We used UPET 0.3.1 with PET-MAD-S 1.6 to calculate the outward shift of the neighbours, defect formation energy and maximum shift of a host atom of 9 nitrogen vacancies. The table shows what came out.

```
crystal    crystal structure                                                     defect  mean outward shift of neighbours (Å)  defect formation energy (eV)  max. shift of a host atom (Å)
GaInAsN                  R3m                                N vacancy, cell of 27 atoms                                 -0.44                           1.4                           0.44
Ta2Mo2CN3               P3m1                  N vacancy (site 1 of 3), cell of 31 atoms                                  0.01                           1.7                           0.12
Ta2W2MoN5               P3m1                  N vacancy (site 4 of 5), cell of 39 atoms                                 -0.04                           1.8                           0.10
Ga4AsPN2                P3m1                  N vacancy (site 2 of 2), cell of 31 atoms                                 -0.05                           2.2                           0.48
ZrHf2NbN4               Cmmm  N vacancy (next to 4 Hf, 1 Nb and 1 Zr), cell of 31 atoms                                 -0.02                           2.7                           0.09
Ta4Nb4CN3               P3m1                  N vacancy (site 1 of 3), cell of 47 atoms                                 -0.01                           2.9                           0.04
TiMoN                   P31m                  N vacancy (site 1 of 2), cell of 26 atoms                                  0.02                           3.4                           0.04
TaNb7N8                 Fmm2                  N vacancy (site 3 of 3), cell of 31 atoms                                  0.00                           3.5                           0.03
ZrN                NiAs type                                N vacancy, cell of 35 atoms                                  0.03                           3.6                           0.07
```

Crystals with a larger maximum shift of a host atom mostly have a lower defect formation energy. One case that goes against this is the N vacancy in Ga4AsPN2 compared with the N vacancy in Ta2Mo2CN3. With a maximum shift of a host atom of 0.48 Å against 0.12 Å, the N vacancy in Ga4AsPN2 has the larger maximum shift of a host atom, but its defect formation energy of 2.2 eV is higher than the 1.7 eV of the N vacancy in Ta2Mo2CN3. Of all the crystals in the table, the N vacancy in Ga4AsPN2 has the largest maximum shift of a host atom (0.48 Å) and the N vacancy in TaNb7N8 the smallest (0.03 Å).

The defect energies are for neutral defects, where atoms are exchanged with the pure elements.